# Point defects in crystals that contain antimony: outward shift of the neighbours and gap between filled and empty levels

The table below lists the outward shift of the neighbours and gap between filled and empty levels of 14 point defects in crystals that contain antimony, all calculated with PBE+D3(BJ) in CP2K.

| crystal | crystal structure | defect | mean outward shift of neighbours (Å) | gap between filled and empty levels (eV) |
|---|---|---|---|---|
| Sb2SeSI2 | P2_1/m | Se vacancy, cell of 23 atoms | -0.202 | 1.21 |
| BiSb3Te4S2 | R3m | Te vacancy (site 4 of 4), cell of 29 atoms | -0.178 | 0.14 |
| AlIn3Sb3N | R3m | Al-on-Sb antisite, +1.2% biaxial strain in the (0001) plane, cell of 32 atoms | -0.132 | 0.00 |
| Sb2Te2Se | R3m | Sb-on-Te antisite (3-fold site), cell of 35 atoms | -0.119 | 0.00 |
| Sb4Se3S3 | Pm | Se vacancy (site 2 of 6), cell of 39 atoms | -0.112 | 0.67 |
| LiSbTe2 | R-3m | Li-on-Sb antisite, −1% biaxial strain in the (0001) plane, cell of 28 atoms | -0.102 | 0.00 |
| InSb | zinc blende | In-on-Sb antisite, cell of 32 atoms | -0.049 | 0.00 |
| Sb4Te3Se3 | P2/m | Sb vacancy (site 1 of 2), cell of 29 atoms | -0.039 | 0.00 |
| Sb2S3 | R-3m | Sb vacancy, −0.5% biaxial strain in the (0001) plane, cell of 34 atoms | 0.032 | 0.00 |
| BiSb3Te5Se | R3m | Bi-on-Sb antisite (site 3 of 3), cell of 30 atoms | 0.048 | 0.08 |
| GaIn2SbAs2 | P3m1 | As-on-Ga antisite, cell of 24 atoms | 0.094 | 0.00 |
| Ga5SbAs4 | Cm | As-on-Ga antisite (site 5 of 5), cell of 30 atoms | 0.104 | 0.42 |
| GeSb2Te2S2 | – | Te-on-S antisite (3-fold site), sheet, cell of 28 atoms | 0.116 | 0.28 |
| SbSI | Pnma | I-on-S antisite, cell of 24 atoms | 0.235 | 0.00 |

The largest outward shift of the neighbours in the table belongs to the I-on-S antisite in SbSI (0.235 Å). The smallest belongs to the Se vacancy in Sb2SeSI2 (-0.202 Å). In this table I can't see any clear relation between gap between filled and empty levels and outward shift of the neighbours.